### Point defects in crystals that contain indium: distance to the site's neighbours and change in volume per atom

This file covers 10 point defects in crystals that contain indium. Their distance to the site's neighbours and change in volume per atom are results of calculations with MACE-MPA-0+D3(BJ) in MACE, not measured values.

```json
[
  {"crystal": "AlGaInN3", "crystal structure": "P3m1", "defect": "16.7% C", "mean distance to neighbours (Å)": 2.2254, "change in volume (%)": 1.5},
  {"crystal": "GaIn3As4", "crystal structure": "R3m", "defect": "Sb-doped, cell of 32 atoms", "mean distance to neighbours (Å)": 2.7031, "change in volume (%)": 1.2},
  {"crystal": "GaIn2N3", "crystal structure": "P3m1", "defect": "25% Cd", "mean distance to neighbours (Å)": 2.2138, "change in volume (%)": 1.0},
  {"crystal": "Ga6In2TeSe7", "crystal structure": "P3m1", "defect": "5.56% Sn", "mean distance to neighbours (Å)": 2.7231, "change in volume (%)": 0.4},
  {"crystal": "ScAl2InN4", "crystal structure": "I-4", "defect": "Sn-doped, −1% biaxial strain in the (001) plane, cell of 32 atoms", "mean distance to neighbours (Å)": 2.1077, "change in volume (%)": 0.0},
  {"crystal": "InP", "crystal structure": "wurtzite", "defect": "Ta-doped, cell of 36 atoms", "mean distance to neighbours (Å)": 2.4217, "change in volume (%)": -0.8},
  {"crystal": "In2Ge2O7", "crystal structure": "C2/m", "defect": "10% Si", "mean distance to neighbours (Å)": 1.6443, "change in volume (%)": -1.2},
  {"crystal": "In2O3", "crystal structure": "R-3c", "defect": "Ge-doped, cell of 40 atoms", "mean distance to neighbours (Å)": 1.9881, "change in volume (%)": -1.7},
  {"crystal": "InSb", "crystal structure": "zinc blende", "defect": "Ru-doped, cell of 32 atoms", "mean distance to neighbours (Å)": 2.5398, "change in volume (%)": -2.3},
  {"crystal": "InAs", "crystal structure": "zinc blende", "defect": "25% Nb", "mean distance to neighbours (Å)": 2.5050, "change in volume (%)": -3.5}
]
```

Values of the distance to the site's neighbours lie between 1.6443 Å, for In2Ge2O7 with 10% Si, and 2.7231 Å, for Ga6In2TeSe7 with 5.56% Sn. Within the present data, the change in volume per atom gives little indication of the distance to the site's neighbours.